## Computed values for crystals of space group P-3m1 that contain tin: lattice parameter a and formation energy

This table gives 13 crystals of space group P-3m1 that contain tin and their lattice parameter a and formation energy. All values come from LDA calculations run in GPAW.

```
crystal    a (Å)  formation energy (eV/atom)
ZnAu2SnO4   3.15                     -0.9098
Sn3C        3.53                      0.7220
Mg2SnS3     3.75                     -1.1876
Cd2SnS3     3.87                     -0.5859
CuPtSn2     4.07                     -0.3565
Sn3SeS2     4.07                     -0.4932
SnPb2S3     4.09                     -0.5834
Al2PdSn2    4.18                     -0.1805
GeSn        4.24                      0.1203
ZnPtSn2     4.26                     -0.3469
AgAuSn2     4.28                     -0.1455
Co2NiSn6    4.30                     -0.2038
Ba2SnS3     4.33                     -1.6099
```

Ba2SnS3 has the largest lattice parameter a in the table (4.33 Å). The smallest belongs to ZnAu2SnO4 (3.15 Å). Knowing the formation energy of a crystal in this table says little about its lattice parameter a.